Using CP2K, the density of states near the Fermi level and work function of 13 films with (100) faces were calculated with PBE. The results are set out in the table below. Before these calculations, the structures were relaxed with PBEsol.

| crystal | crystal structure | film | DOS within 0.2 eV of the Fermi level (states/eV per atom) | work function (eV) |
|---|---|---|---|---|
| RuWO4(100) | Cmmm | 13.5 Å | 0.6 | 5.57 |
| VO2(100) | rutile | 4.5 Å | 0.4 | 5.53 |
| NiPd2IrGe2(100) | P4/nmm | 7.4 Å | 0.5 | 4.74 |
| Ni2CuSn(100) | Ama2 | 6.4 Å | 0.7 | 4.67 |
| ZrHfAl6(100) | I4mm | 6.0 Å | 0.7 | 4.47 |
| TaNbSe8(100) | P422 | 5.9 Å | 0.4 | 4.44 |
| AlCuAg2(100) | I-4m2 | 3.8 Å | 0.4 | 4.40 |
| InPt2As(100) | Pmn2_1 | 3.7 Å | 0.6 | 4.30 |
| NiPdSn2(100) | Pmn2_1 | 5.8 Å | 0.6 | 4.25 |
| TiSi(100) | Cmmm | 7.2 Å | 0.7 | 3.92 |
| YMnAl(100) | – | 10 Å, Al at the surface | 0.9 | 3.61 |
| TiTa(100) | Cmmm | 4.9 Å | 1.4 | 3.57 |
| Nb2C(100) | Pnma | 5.4 Å | 1.0 | 3.41 |

Of all the crystals listed, RuWO4(100) has the largest work function (5.57 eV) and Nb2C(100) the smallest (3.41 eV). There is a tendency for work function and density of states near the Fermi level to run in opposite directions: a larger work function generally comes with a lower density of states near the Fermi level. Not every pair fits, however. For RuWO4(100) and TaNbSe8(100) the work function is 5.57 eV and 4.44 eV, and the density of states near the Fermi level is 0.6 states/eV per atom and 0.4 states/eV per atom, so the larger work function here goes with the higher density of states near the Fermi level. Another counter-example is provided by Ni2CuSn(100) and AlCuAg2(100). Of the two, Ni2CuSn(100) has the larger work function (4.67 eV against 4.40 eV), but its density of states near the Fermi level (0.7 states/eV per atom) is higher than that of AlCuAg2(100) (0.4 states/eV per atom). Compare YMnAl(100) and TiTa(100). Their work function is almost equal, at 3.61 eV and 3.57 eV, whereas the density of states near the Fermi level is 0.9 states/eV per atom for the one and 1.4 states/eV per atom for the other.